# Computed lattice parameter a and density, crystals of space group P4/nmm that contain silicon

I ran CHGNet 0.3.0 calculations in the chgnet package for 9 crystals of space group P4/nmm that contain silicon and collected their lattice parameter a and density in the table below.

```
crystal    a (Å)  density (g/cm³)
ThPt2Si2  4.2573            12.46
CeCoSi    4.0866             6.94
LaMnSi    4.0339             5.96
LaCoSi    4.0550             6.26
CeFeSi    4.0723             6.89
LaPt2Si2  4.3400            10.49
ZrCuSi2   3.6626             5.65
YPt2Si2   4.1666            10.23
DyPt2Si2  4.1818            11.62
```

The lattice parameter a ranges from 3.6626 Å for ZrCuSi2 to 4.3400 Å for LaPt2Si2. Sorting by density roughly sorts by lattice parameter a too, since higher densities tend to come with larger lattice parameters a.

I note ThPt2Si2 against LaPt2Si2 as an exception: the density is 12.46 g/cm³ vs. 10.49 g/cm³, so the density of ThPt2Si2 is higher, while its lattice parameter a, 4.2573 Å, is smaller than the 4.3400 Å I get for LaPt2Si2. Mean lattice parameter a: 4.2364 Å for the 4 crystals that contain platinum, 3.9821 Å for the others.